Maximum atomic spin moment, density of states near the Fermi level and degree of spin polarisation near the Fermi level in a set of crystals that contain nickel

The table lists the maximum atomic spin moment, density of states near the Fermi level and degree of spin polarisation near the Fermi level of 13 crystals that contain nickel. All values were calculated with WC in GPAW. The geometries come from an earlier relaxation with PBE, a separate method.

```
crystal,structure,max. spin moment of an atom (μB),DOS within 0.2 eV of the Fermi level (states/eV per atom),degree of spin polarisation (%)
FeNi,CsCl type,2.74,1.606,81
Al2CoNi2Pt,P4mm,1.20,0.848,43
MnCo2Ni,P4mm,1.69,1.480,6
InCoNi,P6_3/mmc,0.78,1.281,48
La2Ga4FeNi,Amm2,1.90,0.744,8
ScNiAu2O4,P-3m1,0.87,0.307,84
FeCoNiPt,Pmmm,2.85,0.709,52
Ni2PdPt,P4mm,0.82,1.407,59
FeNiGe2,Pmc2_1,1.12,0.764,53
MnAlNi,P6_3/mmc,2.84,0.664,40
MnNi2Mo,P4/mmm,3.05,0.885,19
Fe2Ni3Pt3,Cmmm,3.05,0.824,54
TiFeCoNi,P4mm,2.06,0.897,56
```

No crystal in the table has a density of states near the Fermi level above that of FeNi, which is 1.606 states/eV per atom. None has a density of states near the Fermi level below that of ScNiAu2O4, which is 0.307 states/eV per atom. In this table, the maximum atomic spin moment and the density of states near the Fermi level show no clear relation.